### Calculated Debye temperature, Poisson's ratio and volume per atom of crystals of two elements

This table gives calculated values of the Debye temperature, Poisson's ratio and volume per atom for 10 crystals of two elements. The calculations were carried out with PET-OMat-S in UPET.

```
crystal   structure  elastic Debye temperature (K)  Poisson's ratio  volume per atom (Å³)
Si9C            I-4                          663.8             0.22                 17.88
Co3Ru    Cu3Au type                          472.2             0.14                 11.52
WMo6           Fmmm                          421.9             0.30                 15.85
Ir7W          Fm-3m                          413.9             0.25                 14.65
Zn4Ni         Im-3m                          309.2             0.28                 17.02
Ta7W           P2/m                          198.2             0.40                 17.95
CoAu4          I4/m                          140.3             0.43                 16.79
TlPb           R-3m                          120.0             0.31                 31.55
CePt      CsCl type                          114.5             0.44                 22.81
Cd7Pb        P4/mmm                           77.5             0.45                 24.35
```

The volume per atom and the Debye temperature tend to move in opposite directions: most crystals with a larger volume per atom have a lower Debye temperature. Not every pair follows this rule. With 17.88 Å³ against 14.65 Å³, Si9C has a larger volume per atom than Ir7W, but its Debye temperature is higher: 663.8 K compared with 413.9 K. A similar volume per atom does not guarantee a similar Debye temperature. For Si9C the two values are 17.88 Å³ and 663.8 K, and for Ta7W they are 17.95 Å³ and 198.2 K.